**Density, effective electron mass, volume per atom and minimum direct gap of crystals that contain aluminium**

Here are 10 crystals that contain aluminium, each with its density, effective electron mass, volume per atom and minimum direct gap as calculated with vdW-DF-cx in SIESTA.

```
crystal     structure  density (g/cm³)  electron mass (mₑ)  volume per atom (Å³)  minimum direct gap (eV)
InAlSb2         P-4m2             4.92               0.033                  32.5                     0.43
AlInAs2           R3m             4.63               0.042                  26.1                     0.49
GaAlAs2            Cm             4.34               0.071                  23.6                     0.91
SrAl2Se4         Cccm             4.06               0.210                  26.7                     3.14
KNaAl2Te4        I422             4.28               0.304                  30.4                     1.53
ScAlN2           R-3m             4.20               0.360                   9.9                     2.59
AlInPCl           R3m             3.71               0.374                  23.3                     1.45
AlF3        ReO3 type             2.90               0.557                  12.0                     8.33
AlCl3            C2/m             2.47               1.087                  22.4                     5.01
LiNbAlSbO6         Pm             4.82               1.711                  11.9                     2.90
```

The minimum direct gap is largest for AlF3 (8.33 eV) and smallest for InAlSb2 (0.43 eV). Ordering the crystals by rising effective electron mass puts them roughly in order of rising minimum direct gap too. Compare AlInPCl and SrAl2Se4. The effective electron mass is 0.374 mₑ for AlInPCl and 0.210 mₑ for SrAl2Se4, so AlInPCl has the larger effective electron mass. Still, its minimum direct gap of 1.45 eV is smaller than the 3.14 eV of SrAl2Se4.